**Crystals of space group Imm2 compared by density of states near the Fermi level, density, Fermi velocity and volume per atom**

The table lists the density of states near the Fermi level, density, Fermi velocity and volume per atom of 6 crystals of space group Imm2, calculated with optB88-vdW in SIESTA.

| crystal | DOS within 0.2 eV of the Fermi level (states/eV per atom) | density (g/cm³) | mean Fermi velocity (×10⁵ m/s) | volume per atom (Å³) |
|---|---|---|---|---|
| CoNiCu | 1.2 | 9.0 | 2.3 | 11.2 |
| TiTaN2 | 0.7 | 10.2 | 2.4 | 10.4 |
| ZrMoP2 | 0.3 | 6.2 | 2.5 | 16.7 |
| TaCrN2 | 0.6 | 11.2 | 2.6 | 9.7 |
| TaMoN2 | 0.4 | 11.9 | 4.8 | 10.6 |
| Ag3Sn | 0.3 | 9.3 | 10.1 | 19.7 |

At 11.9 g/cm³, the density of TaMoN2 is the highest in the table. At 6.2 g/cm³, that of ZrMoP2 is the lowest. A higher density tends to come with a smaller volume per atom. The trend does not always hold. TaMoN2 has a higher density than TiTaN2 (11.9 g/cm³ against 10.2 g/cm³), yet its volume per atom is larger: 10.6 Å³ compared with 10.4 Å³. Mean atomic mass explains why TaMoN2 is denser than TiTaN2 despite its larger volume per atom: 76.23 u for TaMoN2 against 64.21 u for TiTaN2. Density equals mean atomic mass over volume per atom, so the mass difference decides the comparison. Averaged over the 3 crystals that contain tantalum, the density is 11.1 g/cm³. For the remaining crystals it is 8.2 g/cm³.